### Net spin moment per atom, density of states near the Fermi level and work function in a set of films that contain iron

The table lists 8 films that contain iron. For each, it gives the net spin moment per atom, density of states near the Fermi level and work function. All values were calculated with BLYP in SIESTA. These calculations used fixed structures. They had been relaxed earlier with PBEsol.

```
crystal         crystal structure   film  net moment per atom (μB)  DOS within 0.2 eV of the Fermi level (states/eV per atom)  work function (eV)
FeCo2NiB2(110)               Fmm2  3.6 Å                      0.83                                                        1.0                 4.0
MnFe6(100)                   C2/m  4.4 Å                      2.35                                                        1.3                 3.6
MnFe3NiPt(110)               P4mm  5.4 Å                      2.19                                                        1.2                 4.1
AlFe2Co(110)               P4/mmm  7.7 Å                      1.51                                                        1.0                 4.0
TiFeSb(110)          half-Heusler  8.3 Å                      0.32                                                        0.8                 3.4
FeCoNi(100)                  I4mm  4.9 Å                      1.68                                                        1.2                 3.8
FeNiPd(010)                  Imm2  3.5 Å                      1.40                                                        1.2                 4.1
Fe3Si(110)                  Fm-3m  7.8 Å                      1.46                                                        0.9                 4.2
```

Compare the density of states near the Fermi level with the net spin moment per atom. Crystals with a higher density of states near the Fermi level mostly have a larger net spin moment per atom too. This is a tendency, not a rule. Not every pair fits. FeNiPd(010) has the higher density of states near the Fermi level, 1.2 states/eV per atom compared with 1.0 states/eV per atom for AlFe2Co(110). Its net spin moment per atom, 1.40 μB, is smaller than the 1.51 μB of AlFe2Co(110).